# Maximum atomic spin moment and formation energy of crystals of space group R3: calculated values

Calculations with PBEsol in Quantum ESPRESSO gave the maximum atomic spin moment and formation energy of 19 crystals of space group R3, which the table reports. The column of mean atomic mass is derived from the formula alone.

```
crystal    max. spin moment of an atom (μB)  mean atomic mass (u)  formation energy (eV/atom)
Fe3MoGe4                                1.5                  69.3                     -0.1217
Ti2AlGaO6                               0.7                  28.8                     -2.6373
TiAl2BiO6                               0.7                  40.7                     -2.4791
GaFeSb2O6                               3.6                  46.5                     -1.3888
FeCuSn2O6                               3.7                  45.3                     -1.2954
BaHfFe2O6                               3.5                  52.4                     -2.2759
Fe3PdPt3                                3.0                 122.7                     -0.1159
V2MnRuO6                                3.3                  35.4                     -1.8282
VCr2AlSe6                               2.8                  65.6                     -0.6159
CdCuSn2O6                               0.6                  50.9                     -1.2971
NbV2MoO6                                1.3                  38.7                     -2.1861
ZnCo4Ge3                                0.6                  64.9                     -0.2078
Al2RuBiO6                               0.6                  46.0                     -1.9049
Ti2MnSnO6                               4.1                  36.5                     -2.3451
InFe3O6                                 3.5                  37.8                     -1.3765
Ti3VO6                                  1.3                  29.1                     -2.8754
Ti2MnNiO6                               3.6                  30.5                     -2.3012
GaCo4Ge3                                0.3                  65.4                     -0.2796
Sc2TiBiO6                               0.2                  44.3                     -2.8119
```

Of all entries, Ti2MnSnO6 has the largest maximum atomic spin moment (4.1 μB) and Sc2TiBiO6 the smallest maximum atomic spin moment (0.2 μB). The maximum atomic spin moment and the mean atomic mass appear unrelated in these data. For the 3 crystals that contain manganese, the mean maximum atomic spin moment is 3.7 μB. The remaining entries average 1.7 μB.